We start from a table of 13 crystals that contain zirconium. The columns give the mean nearest-neighbour distance and density of states near the Fermi level, which were obtained from PBE calculations run in VASP. One column is different: the mean atomic mass is simply taken from the formula of each crystal.

```
crystal            mean nearest-neighbour distance (Å)  mean atomic mass (u)  DOS within 0.2 eV of the Fermi level (states/eV per atom)
Zr2NbMoC4 (R3m)                                 2.2664                  52.4                                                        0.3
ZrTi3Si3Ge (Pm)                                 2.5442                  49.0                                                        0.3
ZrTi4N5 (Immm)                                  2.1303                  35.3                                                        0.4
ZrHf4CN4 (R3m)                                  2.2665                  87.3                                                        0.3
Zr3Mn (P4/mmm)                                  2.8641                  82.2                                                        1.3
ZrCo2Si6 (I4/mmm)                               2.3747                  42.0                                                        0.5
LiZrNbCo (Pmm2)                                 2.5995                  62.5                                                        1.0
ZrNb2C3 (P-3m1)                                 2.2651                  52.2                                                        0.3
Zr2Au (I4/mmm)                                  2.9967                 126.5                                                        0.5
ZrHfPt6B (P4mm)                                 2.4935                 161.2                                                        0.3
ZrAl (CsCl type)                                2.9334                  59.1                                                        1.1
Zr3Ti2N5 (C2/m)                                 2.1889                  43.9                                                        0.4
ZrCrCN (R3m)                                    2.1652                  42.3                                                        0.5
```

Reading down the mean nearest-neighbour distance column, Zr2Au has the largest value at 2.9967 Å, and ZrTi4N5 has the smallest at 2.1303 Å. As a rule, mean atomic mass and mean nearest-neighbour distance move together in this table. A higher mean atomic mass tends to come with a larger mean nearest-neighbour distance, though not in every case. A departure from this is found for ZrHfPt6B and ZrAl. Although the mean atomic mass of ZrHfPt6B is higher (161.2 u versus 59.1 u), its mean nearest-neighbour distance is smaller (2.4935 Å versus 2.9334 Å).